## Calculated change in volume per atom and distance to the site's neighbours for sulfur-doped crystals

We calculated change in volume per atom and distance to the site's neighbours for 13 sulfur-doped crystals with SevenNet-0, using SevenNet, and put the results in the table below.

\begin{tabular}{lrrrr}
\hline
crystal & crystal structure & defect & change in volume (\%) & mean distance to neighbours (Å) \\
\hline
YSc2AlN4 & Pmmm & S-doped, cell of 32 atoms & 3.0 & 2.445 \\
K2BrCl & R-3m & S-doped, cell of 28 atoms & 2.7 & 3.140 \\
Sc2AlInN4 & I4/mmm & S-doped, cell of 32 atoms & 3.6 & 2.439 \\
Si3N4 & P6\_3/m & S-doped, cell of 42 atoms & 3.1 & 2.115 \\
ZrHf3N4 & Pm-3m & S-doped, cell of 32 atoms & 2.6 & 2.434 \\
Zr2Fe2AsI & R3m & S-doped, cell of 24 atoms & -0.5 & 2.772 \\
InAs & zinc blende & S-doped, cell of 32 atoms & -0.1 & 2.665 \\
B6P & R-3m & S-doped, cell of 28 atoms & 0.5 & 1.874 \\
BiVO4 & I4\_1/amd & S-doped, cell of 36 atoms & 2.7 & 2.093 \\
SrHF & I-4m2 & S-doped, +0.75\% biaxial strain in the (001) plane, cell of 24 atoms & 3.4 & 2.700 \\
TiGa4O8 & C2/m & S-doped, cell of 26 atoms & 4.0 & 2.231 \\
Hf3NbN4 & Pm-3m & S-doped, cell of 32 atoms & 2.9 & 2.426 \\
YSc2InN4 & I4/mmm & S-doped, cell of 32 atoms & 2.9 & 2.526 \\
\hline
\end{tabular}

S-doped TiGa4O8 has the largest change in volume per atom here, 4.0 %. At the other end is S-doped Zr2Fe2AsI, with −0.5 %. There's no obvious trend connecting change in volume per atom with distance to the site's neighbours in these data.